## Crystals that contain selenium, calculated elastic constant C12 and minimum optical phonon frequency

The table below lists the elastic constant C12 and minimum optical phonon frequency of 11 crystals that contain selenium, calculated at the PET-MAD-S 1.6 level with UPET.

```json
[
  {"crystal": "Cu2GePbSe4", "structure": "I-4", "C12 (GPa)": 46, "min. optical phonon at Γ (cm⁻¹)": 24},
  {"crystal": "Ge3SnSe8", "structure": "P-4", "C12 (GPa)": 3, "min. optical phonon at Γ (cm⁻¹)": 42},
  {"crystal": "Mg2Cd2HgSe5", "structure": "P3m1", "C12 (GPa)": 39, "min. optical phonon at Γ (cm⁻¹)": 15},
  {"crystal": "GaInSe2", "structure": "R3m", "C12 (GPa)": 30, "min. optical phonon at Γ (cm⁻¹)": 56},
  {"crystal": "Hg6Se5S", "structure": "P3m1", "C12 (GPa)": 41, "min. optical phonon at Γ (cm⁻¹)": 17},
  {"crystal": "AlCuSeS", "structure": "P-4", "C12 (GPa)": 61, "min. optical phonon at Γ (cm⁻¹)": 53},
  {"crystal": "Pb5Te2Se2S", "structure": "R3m", "C12 (GPa)": 25, "min. optical phonon at Γ (cm⁻¹)": 27},
  {"crystal": "Cu2AgSbSe4", "structure": "I-42m", "C12 (GPa)": 55, "min. optical phonon at Γ (cm⁻¹)": 32},
  {"crystal": "InCuSeS", "structure": "P3m1", "C12 (GPa)": 52, "min. optical phonon at Γ (cm⁻¹)": 37},
  {"crystal": "K2Ag2TeSe", "structure": "P4mm", "C12 (GPa)": 10, "min. optical phonon at Γ (cm⁻¹)": 38},
  {"crystal": "Y4Te2Se", "structure": "R-3m", "C12 (GPa)": 28, "min. optical phonon at Γ (cm⁻¹)": 62}
]
```

The highest elastic constant C12 belongs to AlCuSeS (61 GPa) and the lowest to Ge3SnSe8 (3 GPa). In this table there is no clear relationship between minimum optical phonon frequency and elastic constant C12. The 4 crystals that contain copper have a mean elastic constant C12 of 54 GPa, against 25 GPa for the remainder.